# Selected crystals of space group I-4 and their calculated maximum zone-centre phonon frequency without LO shift, Young's modulus, minimum optical phonon frequency and formation energy

The following table presents the maximum zone-centre phonon frequency without LO shift, Young's modulus, minimum optical phonon frequency and formation energy of 8 crystals of space group I-4, as calculated with PBEsol using GPAW 26.7.0.

| crystal | max. phonon at Γ, no LO shift (cm⁻¹) | Young's modulus (GPa) | min. optical phonon at Γ (cm⁻¹) | formation energy (eV/atom) |
|---|---|---|---|---|
| Al4SeC2S | 755.6 | 159.27 | 156.72 | -0.4808 |
| Ga4SeC2S | 715.2 | 152.90 | 101.26 | -0.0893 |
| In4SeC2S | 619.8 | 95.91 | 65.50 | 0.1679 |
| GaCuHg2Te4 | 205.9 | 50.55 | 29.06 | -0.2095 |
| GaAuHg2Te4 | 199.2 | 44.44 | 22.23 | -0.1822 |
| CaAl2Se4 | 385.2 | 39.81 | 77.36 | -1.1377 |
| VBS4 | 578.4 | 29.75 | 66.97 | -0.4299 |
| HfSnTe4 | 191.2 | 17.03 | 26.39 | -0.1850 |

The table shows a tendency for the maximum zone-centre phonon frequency without LO shift to increase along with the Young's modulus, such that crystals with a higher Young's modulus mostly have a higher maximum zone-centre phonon frequency without LO shift. A counterexample is provided by GaCuHg2Te4 and VBS4. With a Young's modulus of 50.55 GPa, GaCuHg2Te4 exceeds the 29.75 GPa of VBS4 in this respect, yet its maximum zone-centre phonon frequency without LO shift is lower: 205.9 cm⁻¹, as opposed to 578.4 cm⁻¹ for VBS4. In the series Al4SeC2S 159.27 GPa, Ga4SeC2S 152.90 GPa, In4SeC2S 95.91 GPa, a single element is replaced by the next one down its group of the periodic table, and the Young's modulus falls at each step. Among the crystals in the table, Al4SeC2S has the highest Young's modulus, at 159.27 GPa, and HfSnTe4 has the lowest Young's modulus, at 17.03 GPa. Taken as a group, the 3 crystals that contain carbon reach a mean Young's modulus of 136.03 GPa. The mean for the rest of the table is 36.32 GPa.